## Band gaps across a set of crystals of space group P3m1

GPAW was used with rSCAN to calculate band gaps. The calculations cover 10 crystals of space group P3m1. The table below gives the results. The structures used here come from a prior relaxation with PBEsol. Unlike the other values, the mean atomic mass requires no calculation. The formula determines it.

\begin{tabular}{lrr}
\hline
crystal & mean atomic mass (u) & band gap (eV) \\
\hline
VMoC2 & 43 & 0.00 \\
Si3Ge5 & 56 & 0.68 \\
Al2GaSb3 & 81 & 0.89 \\
AlGa2Sb3 & 89 & 0.69 \\
AlGaSbN & 58 & 0.00 \\
Ge7Pb & 89 & 0.00 \\
AlIn3AsP3 & 67 & 1.08 \\
NiCu & 61 & 0.00 \\
AlBN2 & 16 & 4.54 \\
Ge5C3 & 50 & 0.00 \\
\hline
\end{tabular}

For Si3Ge5 the band gap is 0.68 eV, and for AlGa2Sb3 it is 0.69 eV. These are close. The mean atomic mass is 56 u and 89 u, which is a clear difference. The mean atomic mass does not follow the band gap in any clear way here. Averaged over the 5 crystals that contain aluminium, the band gap is 1.44 eV. Averaged over the others, it is 0.14 eV.